We calculated the density and volume per atom of 12 crystals of space group P-3m1 that contain germanium with PBEsol, using GPAW. The results are listed below. Mean atomic masses need no calculation of the kind above. They are read off the chemical formula.

| crystal | density (g/cm³) | volume per atom (Å³) | mean atomic mass (u) |
|---|---|---|---|
| GeSn2Te3 | 6.59 | 29.086 | 115.5 |
| Ru2SiGe | 9.70 | 12.956 | 75.7 |
| GeSn2Se3 | 6.16 | 24.556 | 91.2 |
| GeSn2S3 | 5.11 | 21.984 | 67.7 |
| Ba2ReGeO6 | 7.08 | 14.765 | 62.9 |
| Ni2Ge3 | 7.76 | 14.352 | 67.1 |
| Ge2SnTe3 | 6.56 | 27.268 | 107.8 |
| Ni2RuGe6 | 7.70 | 15.675 | 72.7 |
| Al2Pt9Ge | 17.72 | 14.696 | 156.9 |
| CoGe | 7.94 | 13.766 | 65.8 |
| YAl2SiGe | 4.04 | 20.017 | 48.7 |
| Al2Ni9Ge | 8.28 | 10.950 | 54.6 |

Al2Pt9Ge has the highest density in the table, 17.72 g/cm³, and YAl2SiGe has the lowest density, 4.04 g/cm³. Compared pair by pair, the crystal whose density is higher usually has the smaller volume per atom.

GeSn2Te3 and YAl2SiGe run counter to this tendency. The density of GeSn2Te3 (6.59 g/cm³) exceeds that of YAl2SiGe (4.04 g/cm³), whereas the volume per atom of GeSn2Te3 (29.086 Å³) is larger than that of YAl2SiGe (20.017 Å³). The mean atomic mass of GeSn2Te3 is 115.5 u, that of YAl2SiGe is 48.7 u. This difference more than makes up for the larger volume per atom of GeSn2Te3, which is why GeSn2Te3 has the higher density. The density increases at every step of the series GeSn2S3 5.11 g/cm³, GeSn2Se3 6.16 g/cm³, GeSn2Te3 6.59 g/cm³, where only one element changes down a group.